The table lists the band gaps of 9 crystals that contain oxygen, calculated with LDA in FLEUR. All structures had been relaxed with PBEsol prior to the calculations reported here. Mean atomic masses in the table follow from the formulas and are not outputs of the calculations.

| crystal | structure | mean atomic mass (u) | band gap (eV) |
|---|---|---|---|
| HfO2 | P4_2/nmc | 70 | 4.46 |
| BaSnSO2 | P4/mmm | 64 | 0.00 |
| Cs2TaNbO6 | P4/mmm | 64 | 1.32 |
| Ba2NbFeO6 | P4/mmm | 52 | 0.00 |
| ScTaO4 | P-4m2 | 48 | 2.48 |
| LaTiO3 | cubic perovskite | 47 | 0.00 |
| YOF | R-3m | 41 | 4.90 |
| HfV3O8 | Pmmm | 38 | 0.00 |
| LiAsO3 | R-3 | 26 | 3.59 |

Knowing the mean atomic mass of one of these crystals gives little indication of its band gap.

Band gaps calculated with LDA are usually smaller than measured values. Whether all of these crystals can be prepared is not shown by such calculations, and several exist only in theory.